### Worked example with point defects in crystals that contain molybdenum and their maximum gap near the Fermi level and change in volume per atom

For this exercise we took 13 point defects in crystals that contain molybdenum and calculated their maximum gap near the Fermi level and change in volume per atom with rev-vdW-DF2, using VASP 6.6.1. The results are in the table.

```
crystal      crystal structure                                               defect  max. gap near the Fermi level (eV)  change in volume (%)
WMo3Te6Se2                  Pm                                             8.33% Bi                               0.570                  −0.2
WMoSe3S                   P3m1                           Br-doped, cell of 24 atoms                               0.667                   0.8
Mo2SeS3                 P2_1/m                           Br-doped, cell of 24 atoms                               0.466                   0.2
Mo4Se7S                    R3m                           As-doped, cell of 24 atoms                               0.492                  −1.7
W3MoTe2Se6                Pmm2                            I-doped, cell of 24 atoms                               0.624                  −0.5
Mo2TeSe3                  Imm2                                             12.5% Bi                               0.243                   4.6
WMoS4                     Pmmn                                               25% Al                               0.521                   0.9
WMoTe2Se2                 P3m1                            I-doped, cell of 24 atoms                               0.346                  −0.5
Mo2Te3Se                  P3m1                                             8.33% As                               0.398                  −2.6
W2Mo2Te3Se5               P3m1                            P-doped, cell of 36 atoms                               0.422                  −1.1
MoTe2                 P6_3/mmc                                             6.25% Sb                               0.313                  −1.7
MoTeSe                   P-6m2  12.5% As, −0.75% biaxial strain in the (0001) plane                               0.363                  −1.7
WMoTe3Se                  P3m1                                             8.33% As                               0.477                  −1.8
```

In this set of crystals, the change in volume per atom told us little about the maximum gap near the Fermi level. We saw no clear pattern between them. We split the table into two groups. The 7 crystals that contain tungsten had a mean maximum gap near the Fermi level of 0.518 eV, and the rest had a mean of 0.379 eV.